**Crystals of space group R-3m and their calculated lattice parameter a and density of states near the Fermi level**

We calculate the lattice parameter a and density of states near the Fermi level of 13 crystals of space group R-3m with PBE+D3(BJ), using the unnamed code, and collect the values in the table below. The formula fixes the mean atomic mass, so this column does not depend on the calculations.

```
crystal,a (Å),mean atomic mass (u),DOS within 0.2 eV of the Fermi level (states/eV per atom)
AlAuCl4,3.711,61.0,1.032
AlAuBr4,3.876,90.6,0.930
AlAuI4,4.093,121.9,0.907
Mo4Te3,3.241,109.5,0.799
VS2,3.130,38.4,0.704
In4Te3,4.329,120.3,0.469
Bi3Se4,4.323,134.7,0.396
VAuO2,2.809,70.0,0.394
Al4Te3,3.985,70.1,0.369
Pt3Te4,4.005,156.5,0.328
Ga2TeSe2,3.780,85.0,0.292
In2Te3,4.284,122.5,0.271
Al2TeSe2,3.747,67.9,0.175
```

We find no clear connection between the density of states near the Fermi level and the mean atomic mass of these crystals.